In this section we look at 7 crystals that contain calcium, whose maximum zone-centre phonon frequency without LO shift and volume per atom were calculated with WC in SIESTA 5.4.2 and are given in the table below.

```
crystal           max. phonon at Γ, no LO shift (cm⁻¹)  volume per atom (Å³)
SrCaPI (P4/mmm)                                 209.55                 30.19
Ca2Si (Pnma)                                    264.34                 26.81
SrCaPCl (P4/mmm)                                252.77                 26.40
Rb2CaH4 (I4/mmm)                               1166.50                 20.59
Ca2SO (Pmma)                                    400.84                 17.96
CaC2 (P-1)                                     1834.87                 15.59
Ba2CaB2O6 (R-3m)                               1216.44                 13.52
```

The volume per atom ranges from 13.52 Å³ for Ba2CaB2O6 up to 30.19 Å³ for SrCaPI. The table suggests that the volume per atom generally runs against the maximum zone-centre phonon frequency without LO shift: crystals whose maximum zone-centre phonon frequency without LO shift is higher mostly have a volume per atom that is smaller. The tendency does not hold for Ca2Si and SrCaPCl. With a higher maximum zone-centre phonon frequency without LO shift (264.34 cm⁻¹ against 252.77 cm⁻¹), Ca2Si still has a larger volume per atom (26.81 Å³ against 26.40 Å³). Whether all of these crystals can be made is not something calculations of this kind reveal, and some exist only on paper.